## Films with (010) faces compared by ionisation energy and mean nearest-neighbour distance

The table lists ionisation energy and mean nearest-neighbour distance for 10 films with (010) faces. All values were calculated with r2SCAN in VASP.

\begin{tabular}{lrrrr}
\hline
crystal & crystal structure & film & ionisation energy (eV) & mean nearest-neighbour distance (Å) \\
\hline
Na3PN2O6(010) & Imm2 & 10.5 Å & 5.6 & 1.60 \\
SnSiO4(010) & P2\_12\_12 & 9.8 Å & 7.4 & 1.76 \\
LuScAlN3(010) & Imm2 & 6.8 Å & 3.7 & 2.15 \\
CuAgS(010) & Pnma & 5.9 Å & 5.4 & 2.25 \\
HfTiS4(010) & Pc & 12.4 Å & 6.4 & 2.39 \\
Al3As2P(010) & Imm2 & 6.0 Å & 5.8 & 2.39 \\
Ga2InAs3(010) & Imm2 & 12.5 Å & 5.1 & 2.47 \\
Al3Sb2As(010) & Imm2 & 19.1 Å & 5.1 & 2.53 \\
PbSnS2(010) & Amm2 & 10.3 Å & 5.0 & 2.59 \\
CaCl2(010) & Pnnm & 19.2 Å & 8.1 & 2.72 \\
\hline
\end{tabular}

Knowing the mean nearest-neighbour distance of a crystal here says little about its ionisation energy.